Effective electron mass and minimum direct gap of crystals of space group C2/m

For 19 crystals of space group C2/m, effective electron mass and minimum direct gap were computed using PBEsol in VASP 6.6.1, and the results are collected below.

| crystal | electron mass (mₑ) | minimum direct gap (eV) |
|---|---|---|
| Nb8Ag2O21 | 1.473 | 1.7 |
| Ba2CuAg3O4 | 1.251 | 1.7 |
| Sr2NiTeO6 | 1.203 | 0.9 |
| YCO | 0.784 | 2.9 |
| Ru3OsAs8 | 0.731 | 0.7 |
| Sr2HfTiO6 | 0.721 | 2.7 |
| ZnAl4SnO8 | 0.596 | 1.4 |
| Pb2SO5 | 0.571 | 3.2 |
| YInCu2O4 | 0.522 | 1.2 |
| Sc2Ga2SiO8 | 0.475 | 3.2 |
| ZnSn2O3 | 0.428 | 1.6 |
| Sr2TaAlS6 | 0.425 | 0.6 |
| Mg4ZrGeO8 | 0.386 | 2.8 |
| Mg5Sn2O7 | 0.385 | 1.3 |
| Li2YBiS4 | 0.379 | 2.4 |
| Rb2K3Cl5 | 0.375 | 5.1 |
| Sc6AlInN8 | 0.272 | 0.5 |
| HfSn3O8 | 0.271 | 1.9 |
| Ga4GeO8 | 0.260 | 2.3 |

The effective electron mass ranges from 0.260 mₑ for Ga4GeO8 to 1.473 mₑ for Nb8Ag2O21. For these entries, effective electron mass and minimum direct gap appear unrelated. Compare Ru3OsAs8 and Sr2HfTiO6. Their effective electron masses almost match (0.731 mₑ, 0.721 mₑ), while their minimum direct gaps differ clearly (0.7 eV, 2.7 eV).